### A comparison of work function and density of states near the Fermi level across films with (110) faces

The table below lists the work function and density of states near the Fermi level of 8 films with (110) faces, all calculated with PBEsol in VASP. All calculations start from crystal structures that were first relaxed with PBE.

\begin{tabular}{lrrrr}
\hline
crystal & crystal structure & film & work function (eV) & DOS within 0.2 eV of the Fermi level (states/eV per atom) \\
\hline
LiInO(110) & P4/mmm & 10.7 Å & 4.168 & 0.18 \\
MgHgS2(110) & P4/mmm & 16.3 Å & 4.899 & 0.21 \\
Al2CuIr(110) & Cmme & 10.8 Å & 4.813 & 0.32 \\
LiMgHgPd(110) & F-43m & 4.6 Å & 3.784 & 0.32 \\
ZnNi(110) & P4/mmm & 9.6 Å & 4.563 & 0.41 \\
WMoSi4(110) & P4/mmm & 9.1 Å & 4.390 & 0.48 \\
Zn2NiCu(110) & – & 8 Å, Ni at the surface & 4.773 & 0.50 \\
Ta2RuRe(110) & Heusler & 6.8 Å & 4.797 & 0.81 \\
\hline
\end{tabular}

At one end of the range stands Ta2RuRe(110), with a density of states near the Fermi level of 0.81 states/eV per atom, and at the other LiInO(110), with 0.18 states/eV per atom. The work function does not follow the density of states near the Fermi level in any recognizable way across these crystals.